Densities of states near the Fermi level of crystals that contain tin

The table lists the densities of states near the Fermi level of 7 crystals that contain tin, as calculated with rSCAN in GPAW. The calculations were done on structures that had previously been relaxed with PBE. Mean atomic masses are taken from the formulas and are not results of the calculations.

```
crystal             mean atomic mass (u)  DOS within 0.2 eV of the Fermi level (states/eV per atom)
SnC (R-3m)                          65.4                                                       0.11
GeSn (zinc blende)                  95.7                                                       0.03
HgSn2Te2Se (P-3m1)                 128.7                                                       0.28
CuAuSn8 (C222)                     121.0                                                       0.42
GeSn (R-3m)                         95.7                                                       0.16
Ge7Sn (Cm)                          78.4                                                       0.02
Ge7Sn (Pmm2)                        78.4                                                       0.02
```

Crystals with a higher density of states near the Fermi level tend to have a higher mean atomic mass as well. An exception is found for SnC and Ge7Sn (Cm): the density of states near the Fermi level of SnC is higher (0.11 states/eV per atom against 0.02 states/eV per atom), yet its mean atomic mass is lower (65.4 u against 78.4 u). Among the listed crystals, 4 contain germanium. Their mean density of states near the Fermi level is 0.06 states/eV per atom, against 0.27 states/eV per atom for the others.